## Table of formation energy, density and mean nearest-neighbour distance for crystals that contain lutetium

The table lists the formation energy, density and mean nearest-neighbour distance of 8 crystals that contain lutetium, calculated with MACE-MPA-0 in MACE 0.3.16. The listed mean atomic mass derives from composition alone, not from the calculations.

```json
[
  {"crystal": "La2LuAl3O9", "structure": "Cmmm", "mean atomic mass (u)": 45, "formation energy (eV/atom)": -3.3986, "density (g/cm³)": 7.0, "mean nearest-neighbour distance (Å)": 2.02},
  {"crystal": "RbLuTi2O6", "structure": "Amm2", "mean atomic mass (u)": 45, "formation energy (eV/atom)": -3.0779, "density (g/cm³)": 6.0, "mean nearest-neighbour distance (Å)": 2.01},
  {"crystal": "Lu2Si2O7", "structure": "C2/m", "mean atomic mass (u)": 47, "formation energy (eV/atom)": -3.4555, "density (g/cm³)": 6.1, "mean nearest-neighbour distance (Å)": 1.74},
  {"crystal": "Lu2Y3AlO9", "structure": "P31m", "mean atomic mass (u)": 53, "formation energy (eV/atom)": -3.5782, "density (g/cm³)": 6.6, "mean nearest-neighbour distance (Å)": 2.07},
  {"crystal": "Lu2YAlO6", "structure": "R32", "mean atomic mass (u)": 56, "formation energy (eV/atom)": -3.3875, "density (g/cm³)": 6.9, "mean nearest-neighbour distance (Å)": 1.99},
  {"crystal": "Lu2NiSiS6", "structure": "P4/mmm", "mean atomic mass (u)": 63, "formation energy (eV/atom)": -0.7556, "density (g/cm³)": 5.6, "mean nearest-neighbour distance (Å)": 2.36},
  {"crystal": "LuBiO4", "structure": "I4_1/a", "mean atomic mass (u)": 75, "formation energy (eV/atom)": -2.1972, "density (g/cm³)": 9.6, "mean nearest-neighbour distance (Å)": 2.12},
  {"crystal": "Lu2GaPt8Sb", "structure": "R3m", "mean atomic mass (u)": 175, "formation energy (eV/atom)": -0.6980, "density (g/cm³)": 15.9, "mean nearest-neighbour distance (Å)": 2.77}
]
```

Lu2Si2O7 sits at the bottom of the mean nearest-neighbour distance range with 1.74 Å, and Lu2GaPt8Sb at the top with 2.77 Å. The mean atomic mass is usually higher where the mean nearest-neighbour distance is larger. Compared with Lu2YAlO6, La2LuAl3O9 has a larger mean nearest-neighbour distance (2.02 Å versus 1.99 Å) and yet a lower mean atomic mass (45 u versus 56 u).